Crystals of space group Cmmm that contain molybdenum: Debye temperature, density, maximum zone-centre phonon frequency without LO shift and longitudinal speed of sound

We calculate the Debye temperature, density, maximum zone-centre phonon frequency without LO shift and longitudinal speed of sound of 10 crystals of space group Cmmm that contain molybdenum with PET-OMat-S, running UPET, and collect the results in this table.

```
crystal    elastic Debye temperature (K)  density (g/cm³)  max. phonon at Γ, no LO shift (cm⁻¹)  longitudinal speed of sound (km/s)
Re3MoO12                             612              6.4                                   881                               7.822
MoTe2O9                              627              4.6                                   849                               7.726
TaMoO4                               471              7.6                                   775                               6.390
Nb3MoO8                              539              5.6                                   644                               7.306
Ti3MoN4                              703              6.3                                   577                               8.526
Hf3MoN4                              452             12.6                                   544                               5.822
Zr3MoN4                              566              7.6                                   530                               7.279
NbW2MoSi8                            601              7.8                                   419                               7.191
NbWMo2                               376             11.8                                   244                               5.599
Co2WMo                               420             12.7                                   241                               5.640
```

The maximum zone-centre phonon frequency without LO shift ranges from 241 cm⁻¹ for Co2WMo to 881 cm⁻¹ for Re3MoO12. Crystals with a higher density mostly have a lower maximum zone-centre phonon frequency without LO shift. Re3MoO12 and Nb3MoO8 run against this tendency: Re3MoO12 has the higher density (6.4 g/cm³ against 5.6 g/cm³), yet its maximum zone-centre phonon frequency without LO shift is higher (881 cm⁻¹ against 644 cm⁻¹).